## Crystals of space group Amm2: formation energy, density and volume per atom

The table lists formation energy, density and volume per atom for 10 crystals of space group Amm2, calculated with RPBE in SIESTA. Mean atomic mass is fixed by the formula, so it is not a result of these calculations.

| crystal | formation energy (eV/atom) | density (g/cm³) | volume per atom (Å³) | mean atomic mass (u) |
|---|---|---|---|---|
| Mg2ZrTiO6 | -2.70 | 3.3 | 14.42 | 28.37 |
| Al11In | 0.07 | 3.3 | 17.50 | 34.30 |
| ZrTi7N4 | -1.31 | 5.1 | 13.20 | 40.19 |
| Sr3ZrHfTiO9 | -3.21 | 5.7 | 14.02 | 48.30 |
| BaSrZr2O6 | -3.31 | 5.5 | 15.16 | 50.34 |
| KHf2BiO6 | -2.57 | 7.8 | 14.85 | 70.11 |
| Ti3CoPd2Ge3 | -0.58 | 7.4 | 15.72 | 70.36 |
| La2GaCd | -0.39 | 6.2 | 30.66 | 114.99 |
| La2CdGe | -0.55 | 6.2 | 30.81 | 115.72 |
| La2CdSn | -0.53 | 6.3 | 33.62 | 127.23 |

A higher mean atomic mass is mostly found in crystals whose density is higher. KHf2BiO6 does not fit this trend. Its density is higher than that of La2CdGe (7.8 g/cm³ against 6.2 g/cm³), yet its mean atomic mass is lower (70.11 u against 115.72 u). The less dense crystal is La2CdGe, despite its heavier atoms. Its volume per atom of 30.81 Å³, against 14.85 Å³ for KHf2BiO6, outweighs the extra mass.